The density of states near the Fermi level, distance to the site's neighbours and change in volume per atom of platinum-doped crystals, as calculated

The following table holds calculated values of the density of states near the Fermi level, distance to the site's neighbours and change in volume per atom for 19 platinum-doped crystals. The calculations were done with PBEsol in the unnamed plane-wave code.

```
crystal    crystal structure                                                             defect  DOS within 0.4 eV of the Fermi level (states/eV per atom)  mean distance to neighbours (Å)  change in volume (%)
In7Pd3                 Im-3m                                         Pt-doped, cell of 40 atoms                                                       0.23                             2.79                   0.1
CoNi3Si4                  Pm                                         Pt-doped, cell of 32 atoms                                                       0.28                             2.54                   1.8
HfN                rock salt                                         Pt-doped, cell of 32 atoms                                                       0.29                             2.42                   1.7
AlPd               CsCl type                                         Pt-doped, cell of 32 atoms                                                       0.34                             2.64                   0.1
Ir5Sn7                  I4mm                                         Pt-doped, cell of 36 atoms                                                       0.36                             2.79                   0.4
MoP                  WC type                                         Pt-doped, cell of 36 atoms                                                       0.39                             2.48                   0.5
TaPd3                 I4/mmm                                         Pt-doped, cell of 36 atoms                                                       0.39                             2.77                   0.1
TiN                rock salt                                         Pt-doped, cell of 54 atoms                                                       0.45                             2.18                   0.9
AlAgTe2                   Pm                                         Pt-doped, cell of 32 atoms                                                       0.45                             2.60                  -0.8
In2Ni3Se2               R-3m                                         Pt-doped, cell of 28 atoms                                                       0.50                             2.43                   1.5
W                        bcc                                         Pt-doped, cell of 32 atoms                                                       0.54                             2.77                   0.0
Ir3W                P6_3/mmc                                         Pt-doped, cell of 24 atoms                                                       0.59                             2.74                   0.3
InPd3                 I4/mmm                                         Pt-doped, cell of 32 atoms                                                       0.59                             2.81                   0.1
Ir3Mo               P6_3/mmc                                         Pt-doped, cell of 24 atoms                                                       0.66                             2.74                   0.3
NbNiSi          half-Heusler                                         Pt-doped, cell of 24 atoms                                                       0.69                             2.58                   2.2
V3Ir                   Pm-3n                                         Pt-doped, cell of 32 atoms                                                       0.86                             2.66                   0.2
ThPd                    Pnma                                         Pt-doped, cell of 32 atoms                                                       0.88                             3.01                   0.1
Ni4W                    I4/m                                         Pt-doped, cell of 30 atoms                                                       1.01                             2.58                   1.6
ThRu2               I4_1/amd  Pt-doped, +1% biaxial strain in the (001) plane, cell of 24 atoms                                                       1.09                             2.72                   0.3
```

Of all crystals listed, Pt-doped NbNiSi has the largest change in volume per atom, at 2.2 %, and Pt-doped AlAgTe2 the smallest, at -0.8 %. A tendency can be seen for the change in volume per atom to be smaller where the distance to the site's neighbours is larger. Against this tendency, Pt-doped Ir5Sn7 has a larger distance to the site's neighbours than Pt-doped AlAgTe2 (2.79 Å against 2.60 Å) and still a larger change in volume per atom (0.4 % against -0.8 %). Pt-doped AlAgTe2 and Pt-doped Ni4W have nearly the same distance to the site's neighbours (2.60 Å and 2.58 Å), but clearly different changes in volume per atom: -0.8 % and 1.6 %. Averaged over the 4 crystals that contain nickel, the change in volume per atom comes to 1.8 %. The other crystals give a mean of 0.3 %.